# Table of maximum atomic spin moment and maximum gap near the Fermi level: nitrogen vacancies

I ran HSEsol calculations in VASP for 11 nitrogen vacancies and collected their maximum atomic spin moment and maximum gap near the Fermi level in the table below. The structures were relaxed beforehand with PBEsol, not with the method used here.

```
crystal     crystal structure                                                     defect  max. spin moment of an atom (μB)  max. gap near the Fermi level (eV)
Si3N4                    P31c                  N vacancy (site 1 of 4), cell of 27 atoms                             0.223                                1.81
SiGe5N8                    Pm                  N vacancy (site 2 of 8), cell of 27 atoms                             0.218                                1.31
MgTiAlInN4               P3m1  N vacancy (next to 1 Al, 1 In and 3 Mg), cell of 31 atoms                             0.235                                1.07
Sc2AlGaN4                P3m1        N vacancy (next to 1 Al and 3 Sc), cell of 31 atoms                             0.124                                1.58
Si3Ge3N8                  P-6                 N vacancy (next to 3 Si), cell of 27 atoms                             0.105                                2.95
ScGaInN3                 P3m1        N vacancy (next to 3 In and 3 Sc), cell of 23 atoms                             0.094                                1.61
Al2B3N5                    Cm                  N vacancy (site 5 of 5), cell of 29 atoms                             0.144                                1.54
MgSiN2                  I-42d                                N vacancy, cell of 31 atoms                             0.133                                1.86
GaIn3N4                  P3m1                  N vacancy (site 1 of 4), cell of 31 atoms                             0.095                                1.40
AlBN2                    P3m1                  N vacancy (next to 1 B), cell of 35 atoms                             0.269                                2.83
ScAl2N3                  P3m1        N vacancy (next to 1 Al and 3 Sc), cell of 23 atoms                             0.139                                1.01
```

The maximum gap near the Fermi level ranges from 1.01 eV for the N vacancy in ScAl2N3 to 2.95 eV for the N vacancy in Si3Ge3N8. I see no clear relation between maximum gap near the Fermi level and maximum atomic spin moment in this table.